This table holds calculated transverse speed of sound and formation energy for 16 crystals that contain yttrium. The method was PBEsol, run in VASP 6.6.1.

```
crystal       structure  transverse speed of sound (km/s)  formation energy (eV/atom)
Y2InN3             Pmmm                               4.0                      -1.193
LuYCo6B4         P6/mmm                               3.9                      -0.576
YAl2InN4          P-42m                               3.4                      -1.019
LaYP2O8           I-4m2                               3.2                      -3.118
YGe                Cmcm                               3.1                      -0.972
Y3InO             Pm-3m                               2.9                      -1.550
LuYTa2O8             P2                               2.9                      -3.386
YGaIn2N4             Pm                               2.8                      -0.521
YTe             WC type                               2.5                      -1.354
YPS4                I-4                               2.3                      -0.930
YBi2ClO4         P4/mmm                               2.3                      -2.141
Y3Mg2Tl           P-3m1                               2.3                      -0.248
YZrHf2            P-6m2                               2.2                       0.079
YPtAs      half-Heusler                               2.0                      -1.139
K3LaY2Te6          C2/m                               1.9                      -1.408
CsYTe2             R-3m                               1.8                      -1.400
```

Here the formation energy does not follow the transverse speed of sound in any clear pattern. 4 crystals in the table contain oxygen. Their mean formation energy is -2.549 eV/atom. The others average -0.890 eV/atom. The formation energy is highest for YZrHf2 and lowest for LuYTa2O8. The values are 0.079 eV/atom and -3.386 eV/atom.